Table of point defects in crystals that contain nitrogen with computed distance to the site's neighbours, substitution energy and change in volume per atom

Here we have 16 point defects in crystals that contain nitrogen. Their distance to the site's neighbours, substitution energy and change in volume per atom were computed with PET-MAD-S 1.6, using UPET.

```
crystal    crystal structure                                                                defect  mean distance to neighbours (Å)  substitution energy (eV)  change in volume (%)
Ga4SbAs2N               Pmm2                                            Pb-doped, cell of 32 atoms                             2.67                    -0.026                  2.80
HfMoN2                 P-6m2                                            Zr-doped, cell of 36 atoms                             2.31                     0.038                  0.26
HfTi2N3                P-3m1                                            Zr-doped, cell of 24 atoms                             2.24                     0.075                  0.29
TiN                rock salt                                            Zr-doped, cell of 32 atoms                             2.19                     0.493                  1.94
MoN                 P6_3/mmc                                             S-doped, cell of 32 atoms                             2.34                     1.462                  3.13
Ti2N                I4_1/amd                                             C-doped, cell of 30 atoms                             2.08                     2.034                  0.59
Ga2PN                   P3m1                                            Ge-doped, cell of 36 atoms                             2.35                     2.114                  0.46
Ga2InN3                   R3                                            Cd-doped, cell of 24 atoms                             2.19                     2.128                  0.42
YSc2InN4              I4/mmm                                            Ca-doped, cell of 32 atoms                             2.45                     2.240                  1.20
HfMoCN                   P-6                                            Ru-doped, cell of 36 atoms                             2.16                     2.248                 -0.21
YSc5N6                  P2/m                                            Al-doped, cell of 24 atoms                             2.16                     2.287                 -1.88
TaNb3N4                P-6m2                                            Sn-doped, cell of 24 atoms                             2.39                     4.991                  1.99
NbMoN2              P6_3/mmc                                            Bi-doped, cell of 32 atoms                             2.50                     5.743                  3.36
Hf2TiN3               I4/mmm                                            Sn-doped, cell of 30 atoms                             2.22                     5.760                  0.51
Sc4AlN5                 I4/m                                            Cd-doped, cell of 30 atoms                             2.33                     5.979                  1.12
TaNb2N3                P-6m2  Bi-doped, +1.5% biaxial strain in the (0001) plane, cell of 24 atoms                             2.43                     6.375                  2.10
```

Looking at the substitution energy, Bi-doped TaNb2N3 sits at the top with 6.375 eV, while Pb-doped Ga4SbAs2N is at the bottom with -0.026 eV. Knowing the substitution energy of a crystal here tells you little about its change in volume per atom. Among the crystals that contain niobium, 3 in number, the mean substitution energy is 5.703 eV. For the other crystals it is 2.064 eV.

All defects here are neutral. Their energies refer to atoms exchanged with the pure elements.